A table of crystals of the WC type that contain phosphorus with their lattice parameter a and density of states near the Fermi level

For 7 crystals of the WC type that contain phosphorus, the lattice parameter a and density of states near the Fermi level given below were calculated with PBE using Quantum ESPRESSO 7.5.

| crystal | a (Å) | DOS within 0.2 eV of the Fermi level (states/eV per atom) |
|---|---|---|
| TaP | 3.320 | 0.150 |
| NbP | 3.329 | 0.270 |
| AlP | 3.571 | 0.308 |
| BP | 2.993 | 0.317 |
| WP | 3.246 | 0.399 |
| MoP | 3.242 | 0.408 |
| InP | 3.842 | 0.508 |

The lattice parameter a and the density of states near the Fermi level vary here without a clear connection. InP has the largest lattice parameter a in the table, 3.842 Å, and BP the smallest, 2.993 Å.